## Defect formation energy and outward shift of the neighbours across point defects in crystals that contain selenium

Table entries give the defect formation energy and outward shift of the neighbours for 13 point defects in crystals that contain selenium. These values come from rVV10 calculations carried out in the unnamed code.

| crystal | crystal structure | defect | defect formation energy (eV) | mean outward shift of neighbours (Å) |
|---|---|---|---|---|
| Mo2Te3Se | P3m1 | Se-on-Te antisite (site 1 of 3), cell of 24 atoms | -0.59 | -0.04 |
| NbWTe2Se2 | P-6m2 | Te-on-Se antisite, cell of 24 atoms | 0.61 | 0.05 |
| ZrSnSe2S2 | P3m1 | Sn-on-Se antisite (next to 3 Sn), cell of 24 atoms | 1.18 | 0.05 |
| PdSeS | P2_1/c | Pd-on-Se antisite, cell of 24 atoms | 1.18 | -0.13 |
| WMo3Te4Se4 | P3m1 | Te vacancy (site 3 of 4), cell of 35 atoms | 2.10 | 0.13 |
| GaIn3Se3S | P3m1 | Ga vacancy, cell of 31 atoms | 2.24 | -0.53 |
| NbWTeSe3 | P3m1 | Se vacancy (site 2 of 3), cell of 23 atoms | 2.36 | 0.22 |
| W4Te3Se5 | Cm | Se-on-W antisite (site 3 of 4), cell of 24 atoms | 2.87 | 0.22 |
| Zr2Hf3Se7S3 | P3m1 | Se vacancy (site 2 of 7), cell of 44 atoms | 3.03 | 0.30 |
| Al3Ga5Se4S4 | P3m1 | Ga-on-S antisite (site 2 of 4), cell of 48 atoms | 3.08 | 0.14 |
| Zr2TiSe4S2 | P3m1 | Se vacancy (site 2 of 4), cell of 35 atoms | 3.28 | 0.07 |
| Zr3TiSe3S5 | P3m1 | S vacancy (site 2 of 5), cell of 35 atoms | 3.54 | 0.32 |
| Zr2Hf3SeS9 | Cm | S vacancy (site 7 of 9), cell of 29 atoms | 3.94 | 0.33 |

- The outward shift of the neighbours ranges from -0.53 Å for the Ga vacancy in GaIn3Se3S to 0.33 Å for the S vacancy in Zr2Hf3SeS9.
- In general, the outward shift of the neighbours rises with the defect formation energy, though not in every case.
- The tendency does not hold for the Ga vacancy in GaIn3Se3S and the Te-on-Se antisite in NbWTe2Se2: the Ga vacancy in GaIn3Se3S has the higher defect formation energy, 2.24 eV against 0.61 eV, but a smaller outward shift of the neighbours, -0.53 Å against 0.05 Å.
- The tendency is broken once more by the Se vacancy in Zr2TiSe4S2 in comparison with the Se vacancy in NbWTeSe3. Of the two, the Se vacancy in Zr2TiSe4S2 shows the higher defect formation energy, 3.28 eV as opposed to 2.36 eV. Its outward shift of the neighbours of 0.07 Å is smaller than that of the Se vacancy in NbWTeSe3, which is 0.22 Å.
- A mean outward shift of the neighbours of 0.21 Å is found for the 5 crystals that contain zirconium. The rest of the table gives a mean of 0.01 Å.

Each defect is neutral. The atoms added or removed are exchanged with the pure elements, and the energies refer to this.